**Volume per atom, formation energy and maximum atomic spin moment of crystals that contain phosphorus from calculation**

The table below collects the calculated volume per atom, formation energy and maximum atomic spin moment of 14 crystals that contain phosphorus, obtained with PBE+U in VASP 6.6.1. Mean atomic masses are taken from the formula rather than from the calculations.

| crystal | volume per atom (Å³) | formation energy (eV/atom) | mean atomic mass (u) | max. spin moment of an atom (μB) |
|---|---|---|---|---|
| BaEuGe4P4 (P4_2mc) | 24.46 | -0.505 | 70.37 | 6.74 |
| Eu3Al2P4 (C2/c) | 24.48 | -1.018 | 70.42 | 6.73 |
| Gd3GaP3 (Pnma) | 22.96 | -1.085 | 90.63 | 6.98 |
| Ba4GdAs2P2 (Cmce) | 32.03 | -1.101 | 102.04 | 6.92 |
| Gd4Mn2P5 (P-3m1) | 20.55 | -1.216 | 81.25 | 6.90 |
| Co2AgP2O8 (P2_1/c) | 12.38 | -1.997 | 31.98 | 2.76 |
| Ni2CuP2O8 (P2_1/c) | 11.31 | -2.046 | 28.53 | 1.80 |
| CrCuP2O7 (C2) | 11.17 | -2.305 | 26.32 | 3.13 |
| Mn3NiP4O16 (Pm) | 11.76 | -2.327 | 25.14 | 3.89 |
| RbCoPO4 (R-3) | 15.02 | -2.329 | 34.20 | 2.74 |
| Na3CoP2O8 (C2/c) | 11.63 | -2.386 | 22.70 | 3.13 |
| Na2CrP2O8 (Pba2) | 13.73 | -2.452 | 22.15 | 2.14 |
| LiV2P2O8 (P2_1) | 11.42 | -2.667 | 22.98 | 2.67 |
| BaNiP2O7 (P-1) | 13.50 | -2.762 | 33.63 | 1.81 |

At the top of the range in maximum atomic spin moment stands Gd3GaP3 with 6.98 μB, while Ni2CuP2O8, with 1.80 μB, sits at the bottom. Where the formation energy is higher, the maximum atomic spin moment is usually larger too. One exception is Ni2CuP2O8: its formation energy is higher than that of Na3CoP2O8 (-2.046 eV/atom against -2.386 eV/atom), yet its maximum atomic spin moment, 1.80 μB, is smaller than that of Na3CoP2O8, 3.13 μB. On average, the maximum atomic spin moment is 2.67 μB for the 9 crystals that contain oxygen, against 6.85 μB for the rest.